We calculated the band gaps of 8 crystals of four elements with evGW0@r2SCAN. The calculations were run in VASP, and the results are collected in the table below. All structures were first relaxed with r2SCAN+D3(BJ). Only then were the listed properties calculated, with a different method. Unlike the other columns, the mean atomic mass was not calculated but simply taken from the formula. These results do not tell us whether every crystal here can be made. A few of them exist only on paper.

```
crystal,structure,mean atomic mass (u),band gap (eV)
WMo3SeS7,Cm,64.6,1.41
TiSb2O6F2,P-3m1,38.7,3.94
WMo3Se4S4,Cm,76.3,1.34
WMo3Se6S2,Cm,84.1,1.29
TiN2O6F2,P-3m1,19.1,3.59
BaP2H4O4,Ccce,24.3,7.98
Hf2Sn2SeS7,P3m1,74.8,1.69
TiP2O6F2,P-3m1,22.2,5.64
```

Among these crystals the band gap is largest for BaP2H4O4 and smallest for WMo3Se6S2, with values of 7.98 eV and 1.29 eV. The band gap and the mean atomic mass tend to run in opposite directions here. Where the band gap is larger, the mean atomic mass is mostly lower. BaP2H4O4 and TiN2O6F2 show an exception. The band gap is larger for BaP2H4O4 (7.98 eV, against 3.59 eV for TiN2O6F2), yet the mean atomic mass of BaP2H4O4 is higher: 24.3 u against 19.1 u. Averaged over the 4 crystals that contain sulfur, the band gap is 1.43 eV, compared with 5.29 eV for the rest.